# Band gaps of crystals that contain scandium

The table collects LDA results from FLEUR MaX-R8.1 for the band gaps of 11 crystals that contain scandium. We use crystal structures that were previously relaxed with PBEsol. We take the mean atomic mass from the formula, so it does not depend on the calculations.

| crystal | mean atomic mass (u) | band gap (eV) |
|---|---|---|
| Sc2Sn2O7 (Fd-3m) | 39.9 | 2.872 |
| ScAl2N3 (P3m1) | 23.5 | 2.833 |
| Sc2ZnO4 (spinel) | 31.3 | 2.939 |
| Sc2Ni2Sn (P4/mbm) | 65.2 | 0.000 |
| Lu2ScInN4 (I-4m2) | 70.7 | 0.504 |
| ScPd3 (Cu3Au type) | 91.1 | 0.000 |
| ScAlIn4N6 (P3m1) | 51.3 | 0.721 |
| Sc5InN6 (C2/m) | 35.3 | 0.558 |
| Sc2AlAuGe2 (Pmm2) | 76.5 | 0.000 |
| ScInO3 (R32) | 41.6 | 2.820 |
| Y2Sc2InN5 (C2/m) | 45.3 | 0.678 |

Crystals with a higher mean atomic mass tend to have a smaller band gap, although the trend is not strict. ScAlIn4N6 departs from this trend: its mean atomic mass is higher than that of Sc5InN6 (51.3 u against 35.3 u), yet its band gap is larger (0.721 eV against 0.558 eV). Separating the 3 crystals that contain oxygen from the rest gives mean values of band gap of 2.877 eV and 0.662 eV, respectively.